### Summary of maximum atomic spin moment and density of states near the Fermi level in crystals of space group R3

This table covers 8 crystals of space group R3. Their maximum atomic spin moment and density of states near the Fermi level were calculated in CP2K at the PBE level. The structures had been relaxed beforehand with PBEsol.

```
crystal,max. spin moment of an atom (μB),DOS within 0.2 eV of the Fermi level (states/eV per atom)
MnFeSb2O6,3.9,0.32
TaCr2AlSe6,3.2,0.38
NbCr2AlSe6,3.1,0.32
Fe3PdIr3,2.9,1.06
Sc2NiBiO6,0.9,0.40
Sc2RuBiO6,0.8,0.46
FeCo3Si4,0.4,0.57
TiNiBi2Te6,0.0,0.75
```

Across the table, maximum atomic spin moment and density of states near the Fermi level mostly move in opposite directions, a larger maximum atomic spin moment usually meaning a lower density of states near the Fermi level. Despite a maximum atomic spin moment of 2.9 μB, larger than the 0.8 μB of Sc2RuBiO6, Fe3PdIr3 has a density of states near the Fermi level of 1.06 states/eV per atom, which is higher than the 0.46 states/eV per atom of Sc2RuBiO6. The 3 crystals that contain oxygen have a mean density of states near the Fermi level of 0.39 states/eV per atom, the others 0.62 states/eV per atom.